For 7 films with (100) faces, the table gives the density of states near the Fermi level and work function as we calculate them with PBE+SOC, using GPAW. All structures have already been relaxed with PBE, and we use them as they are.

| crystal | crystal structure | film | DOS within 0.2 eV of the Fermi level (states/eV per atom) | work function (eV) |
|---|---|---|---|---|
| Al2WMoSi2(100) | – | 8 Å, Al at the surface | 0.7 | 3.29 |
| Nb2GeSe(100) | Imm2 | 6.9 Å | 0.9 | 4.36 |
| WMoSi2Ge2(100) | – | 8 Å, Ge at the surface | 0.6 | 4.42 |
| NbSiAs(100) | P4/nmm | 10.5 Å | 0.4 | 4.43 |
| WMoSi4(100) | – | 8 Å, Si at the surface | 0.5 | 4.46 |
| WMoSi2As2(100) | – | 8 Å, As at the surface | 0.7 | 4.75 |
| PtMo(100) | Pmma | 11.2 Å | 1.0 | 4.99 |

NbSiAs(100) gives the lowest density of states near the Fermi level we find in this table, 0.4 states/eV per atom, while PtMo(100) gives the highest density of states near the Fermi level, 1.0 states/eV per atom. We find no clear link between density of states near the Fermi level and work function here.